The table lists volume per atom, elastic constant C44 and shear modulus for 17 crystals of space group P6_3mc. All values were calculated with PBEsol in the unnamed code.

| crystal | volume per atom (Å³) | C44 (GPa) | shear modulus (GPa) |
|---|---|---|---|
| LaCdGe | 24.67 | 47.67 | 39.9 |
| Zn2HgTe3 | 30.02 | 15.93 | 19.1 |
| AlGaInSb3 | 30.76 | 20.02 | 24.2 |
| MoN | 9.82 | 294.51 | 233.7 |
| Mg2Pd3O8 | 11.04 | 42.28 | 52.9 |
| TaAlMoC | 13.59 | 157.58 | 131.5 |
| Zr2Mo2SiC3 | 12.60 | 192.96 | 144.2 |
| LaAuSi | 22.61 | 44.58 | 43.0 |
| YGaCO | 13.46 | 87.97 | 94.4 |
| SnC | 15.92 | 75.54 | 88.7 |
| WMo3N4 | 9.85 | 300.71 | 228.5 |
| AlGa2N3 | 11.07 | 95.08 | 110.4 |
| AlIn2N3 | 13.76 | 54.43 | 65.0 |
| MoSiC2 | 11.48 | 76.32 | 101.9 |
| Ga2InP3 | 21.81 | 34.85 | 42.8 |
| H4NF | 9.98 | 5.55 | 6.3 |
| AlGaInAs3 | 24.48 | 26.58 | 33.6 |

In most cases, the shear modulus is higher when the elastic constant C44 is higher. This is a tendency, not a law. Take LaCdGe and Mg2Pd3O8. LaCdGe has the higher elastic constant C44, 47.67 GPa against 42.28 GPa. But its shear modulus is lower, 39.9 GPa against 52.9 GPa. Group the crystals by whether they contain molybdenum. There are 5 that do, with a mean elastic constant C44 of 204.42 GPa. The others have a mean of 45.87 GPa.